Calculated surface energy, work function and density of states near the Fermi level of films with (001) faces

This entry collects the surface energy, work function and density of states near the Fermi level of 11 films with (001) faces. The values are results of PBEsol calculations performed with VASP 6.6.1.

| crystal | crystal structure | film | surface energy (J/m²) | work function (eV) | DOS within 0.2 eV of the Fermi level (states/eV per atom) |
|---|---|---|---|---|---|
| YBi(001) | rock salt | 18.7 Å | 0.57 | 4.1 | 0.1 |
| Cu(001) | fcc | 8.9 Å | 1.77 | 4.6 | 0.3 |
| Cu2AgSn(001) | Cmcm | 11.0 Å | 0.95 | 4.5 | 0.3 |
| MgZn2(001) | C2/c | 4.8 Å | 0.64 | 3.9 | 0.4 |
| CoNiSiGe(001) | P2_1 | 13.6 Å | 1.24 | 4.6 | 0.5 |
| VC(001) | rock salt | 14.4 Å | 1.48 | 4.3 | 0.6 |
| Ta2B(001) | Pbcn | 8.4 Å | 3.33 | 3.8 | 0.7 |
| CoB(001) | Pnma | 7.8 Å | 3.60 | 5.2 | 0.7 |
| Ta(001) | bcc | 19.7 Å | 2.74 | 3.9 | 1.0 |
| FeCo4(001) | C2/m | 15.8 Å | 2.91 | 4.7 | 1.0 |
| WMoSi4(001) | I4_1/amd | 3.9 Å | 2.64 | 4.5 | 1.1 |

- The surface energy ranges from 0.57 J/m² for YBi(001) to 3.60 J/m² for CoB(001).
- In general, a higher density of states near the Fermi level is accompanied by a higher surface energy, though the relation is not strict.
- The tendency does not hold for WMoSi4(001) and CoB(001). With a density of states near the Fermi level of 1.1 states/eV per atom, WMoSi4(001) lies above CoB(001) at 0.7 states/eV per atom, yet the surface energy of WMoSi4(001) is lower, with 2.64 J/m² against 3.60 J/m².